## Maximum zone-centre phonon frequency without LO shift, Young's modulus and lattice parameter a of crystals of space group Pmm2 that contain nitrogen

The following values of maximum zone-centre phonon frequency without LO shift, Young's modulus and lattice parameter a were obtained by calculation for 12 crystals of space group Pmm2 that contain nitrogen. All calculations used PBEsol as implemented in the unnamed plane-wave code.

| crystal | max. phonon at Γ, no LO shift (cm⁻¹) | Young's modulus (GPa) | a (Å) |
|---|---|---|---|
| VMoN2 | 644 | 597.49 | 2.72 |
| TiNbN2 | 581 | 464.69 | 2.77 |
| TiNbCN | 600 | 318.15 | 2.77 |
| TiTaCN | 618 | 347.23 | 2.78 |
| TaMoCN | 684 | 621.03 | 2.83 |
| TaMoN2 | 621 | 517.81 | 2.85 |
| TaNbN2 | 588 | 592.36 | 2.86 |
| Nb3MoN4 | 655 | 500.52 | 2.94 |
| HfTi2MoN4 | 694 | 415.77 | 2.94 |
| HfTa2NbN4 | 618 | 526.78 | 2.95 |
| HfTi2TaN4 | 697 | 409.89 | 2.98 |
| ZrHfTi2N4 | 684 | 391.71 | 3.04 |

The values of the lattice parameter a and of the Young's modulus appear unrelated in this table. The mean Young's modulus is 391.24 GPa among the 6 crystals that contain titanium and 559.33 GPa among the remainder. The Young's modulus ranges from 318.15 GPa for TiNbCN to 621.03 GPa for TaMoCN.